## Electron mean free path at 300 K, transverse speed of sound, volume per atom and electron–phonon coupling constant in a set of crystals that contain hafnium

We consider 14 crystals that contain hafnium. Their electron mean free path at 300 K, transverse speed of sound, volume per atom and electron–phonon coupling constant were calculated with the unnamed plane-wave code at the PBEsol level and are listed below.

| crystal | electron mean free path at 300 K (nm) | transverse speed of sound (km/s) | volume per atom (Å³) | electron–phonon coupling λ |
|---|---|---|---|---|
| HfTi2C2N (P-3m1) | 9.37 | 4.9 | 10.5 | 0.36 |
| HfTi2C3 (I4/mmm) | 18.89 | 4.8 | 10.7 | 0.20 |
| HfTiCN (P4/mmm) | 7.37 | 4.5 | 10.8 | 0.49 |
| Zr3HfN4 (P-6m2) | 9.44 | 4.3 | 11.7 | 0.35 |
| Hf2TaNbC4 (P4/mmm) | 6.60 | 4.2 | 11.5 | 0.55 |
| HfNb3CN3 (Pm-3m) | 1.82 | 4.2 | 10.9 | 1.78 |
| YHfN2 (R-3m) | 11.16 | 4.1 | 12.6 | 0.40 |
| ZrHfTi2Si4 (Pm) | 15.30 | 4.0 | 15.8 | 0.13 |
| ZrHf3CN3 (Amm2) | 7.77 | 3.8 | 11.7 | 0.52 |
| Hf4C3O (Cmmm) | 10.79 | 3.7 | 12.1 | 0.36 |
| HfSi2 (Fddd) | 12.07 | 3.7 | 15.7 | 0.34 |
| ZrHf2VN4 (P3m1) | 2.47 | 3.7 | 10.8 | 0.69 |
| HfTiN (Pmn2_1) | 5.14 | 3.4 | 13.6 | 0.42 |
| HfZn3 (Fm-3m) | 9.26 | 1.8 | 15.5 | 0.34 |

ZrHfTi2Si4 shows the largest volume per atom in the table (15.8 Å³), while the smallest belongs to HfTi2C2N (10.5 Å³). On the whole, the crystals with the higher transverse speed of sound are those with the smaller volume per atom.

Compare Zr3HfN4 with ZrHf2VN4. The transverse speed of sound is higher for Zr3HfN4 (4.3 km/s, against 3.7 km/s), while the volume per atom of Zr3HfN4 is larger (11.7 Å³, against 10.8 Å³). Likewise, ZrHfTi2Si4 has a higher transverse speed of sound than Hf4C3O, 4.0 km/s as opposed to 3.7 km/s, but its volume per atom of 15.8 Å³ is larger than that of Hf4C3O, which is 12.1 Å³. Averaged over the 7 crystals that contain carbon, the volume per atom is 11.2 Å³. For the remaining crystals the mean is 13.7 Å³.